## Table of change in volume per atom and distance to the site's neighbours for point defects in crystals that contain phosphorus

This table collects calculated values of change in volume per atom and distance to the site's neighbours for 11 point defects in crystals that contain phosphorus. The calculations used PBEsol as implemented in Quantum ESPRESSO.

<table>
<tr><th>crystal</th><th>crystal structure</th><th>defect</th><th>change in volume (%)</th><th>mean distance to neighbours (Å)</th></tr>
<tr><td>AlIn3As2P2</td><td>Pmm2</td><td>N-doped, cell of 32 atoms</td><td>-2.943</td><td>2.2137</td></tr>
<tr><td>InP</td><td>zinc blende</td><td>Ir-doped, cell of 32 atoms</td><td>-1.817</td><td>2.2702</td></tr>
<tr><td>GaTlAsP</td><td>Pmm2</td><td>12.5% Si</td><td>0.276</td><td>2.3515</td></tr>
<tr><td>TaWMo2P4</td><td>Pmm2</td><td>12.5% B</td><td>-2.615</td><td>2.4047</td></tr>
<tr><td>MgRh6P4</td><td>P-6m2</td><td>O-doped, cell of 33 atoms</td><td>-0.774</td><td>2.5007</td></tr>
<tr><td>GaInP2</td><td>R3m</td><td>6.25% Ge</td><td>0.560</td><td>2.5082</td></tr>
<tr><td>GaIn5As5P</td><td>P3m1</td><td>Ge-doped, cell of 36 atoms</td><td>-0.040</td><td>2.5832</td></tr>
<tr><td>In4As3P</td><td>P-4m2</td><td>Cd-doped, cell of 32 atoms</td><td>-0.397</td><td>2.5844</td></tr>
<tr><td>Ga3SbAsP</td><td>P3m1</td><td>8.33% Sn</td><td>3.038</td><td>2.6876</td></tr>
<tr><td>Ca2Cu6P5</td><td>I4/mmm</td><td>20% Te</td><td>11.543</td><td>2.8070</td></tr>
<tr><td>BaLiP</td><td>P-62m</td><td>16.7% Se</td><td>0.308</td><td>3.2030</td></tr>
</table>

The change in volume per atom is largest for Ca2Cu6P5 with 20% Te (11.543 %). It is smallest for N-doped AlIn3As2P2 (-2.943 %). Where the change in volume per atom is larger, the distance to the site's neighbours is usually larger too. GaTlAsP with 12.5% Si and O-doped MgRh6P4 form an exception. The change in volume per atom of GaTlAsP with 12.5% Si (0.276 %) is larger than that of O-doped MgRh6P4 (-0.774 %). Even so, the distance to the site's neighbours of GaTlAsP with 12.5% Si (2.3515 Å) is smaller than that of O-doped MgRh6P4 (2.5007 Å).